Calculated distance to the site's neighbours, change in volume per atom and gap between filled and empty levels of tellurium-doped crystals that contain nitrogen

This brief records the distance to the site's neighbours, change in volume per atom and gap between filled and empty levels calculated for 9 tellurium-doped crystals that contain nitrogen. All values came from r2SCAN calculations run in the unnamed code.

\begin{tabular}{lrrrrr}
\hline
crystal & crystal structure & defect & mean distance to neighbours (Å) & change in volume (\%) & gap between filled and empty levels (eV) \\
\hline
CuPN2 & I-42d & Te-doped, cell of 32 atoms & 2.370 & 6.139 & 0.40 \\
Si3N4 & P31c & Te-doped, cell of 28 atoms & 2.054 & 5.053 & 2.48 \\
PtN2 & Pa-3 & Te-doped, cell of 24 atoms & 2.244 & 4.887 & 0.11 \\
GaN & wurtzite & Te-doped, cell of 36 atoms & 2.259 & 3.280 & 0.00 \\
AgCSN & C2/c & Te-doped, cell of 32 atoms & 2.027 & 3.070 & 2.57 \\
Th2BrN2Cl & P2\_1/m & Te-doped, cell of 24 atoms & 3.637 & 2.462 & 0.06 \\
Al4Ga2P3N3 & P3m1 & Te-doped, cell of 48 atoms & 2.554 & 1.965 & 0.00 \\
Ge3N4 & P6\_3/m & Te-doped, cell of 28 atoms & 2.094 & 1.478 & 1.34 \\
Hf3N4 & I-43d & Te-doped, cell of 56 atoms & 2.397 & 0.983 & 1.38 \\
\hline
\end{tabular}

Crystals with a larger gap between filled and empty levels mostly had a smaller distance to the site's neighbours. Against this, Te-doped Hf3N4 had a larger gap between filled and empty levels than Te-doped PtN2 (1.38 eV and 0.11 eV), while its distance to the site's neighbours was larger (2.397 Å and 2.244 Å).